For each of 15 crystals of three elements, the entropy at 298 K and minimum optical phonon frequency were calculated with PET-OMAD-S, using UPET, and are entered in the table.

```
crystal,entropy at 298 K (J/(K·mol of atoms)),min. optical phonon at Γ (cm⁻¹)
GaAlN2 (P3m1),13.82,174
ZrTaN2 (P-3m1),20.49,127
Al2CoRu (P4/mmm),23.03,179
Zn2BeS3 (P3m1),24.92,65
Al2CuRh (P4/mmm),28.54,133
Li2GaPt (F-43m),28.56,154
TaW2Mo (Pmmm),32.74,139
AlCuSe2 (I-42d),34.24,59
Ca5Se4S (Immm),34.24,76
In3AsP2 (Imm2),34.45,58
Al3InSb4 (R3m),35.58,32
AlIn4As5 (I-4m2),38.10,43
Cd2SeS (P-4m2),40.13,44
GaIn2Sb3 (P3m1),42.55,34
ZrInAu2 (Heusler),47.77,83
```

Where the entropy at 298 K is higher, the minimum optical phonon frequency tends to be lower. Against the trend, ZrInAu2 has a minimum optical phonon frequency of 83 cm⁻¹, higher than the 58 cm⁻¹ of In3AsP2, even though its entropy at 298 K of 47.77 J/(K·mol of atoms) is higher than the 34.45 J/(K·mol of atoms) of In3AsP2. Split by whether they contain indium: 5 crystals do, with a mean entropy at 298 K of 39.69 J/(K·mol of atoms), and the rest average 28.07 J/(K·mol of atoms). ZrInAu2 has the highest entropy at 298 K, at 47.77 J/(K·mol of atoms). GaAlN2 has the lowest, at 13.82 J/(K·mol of atoms).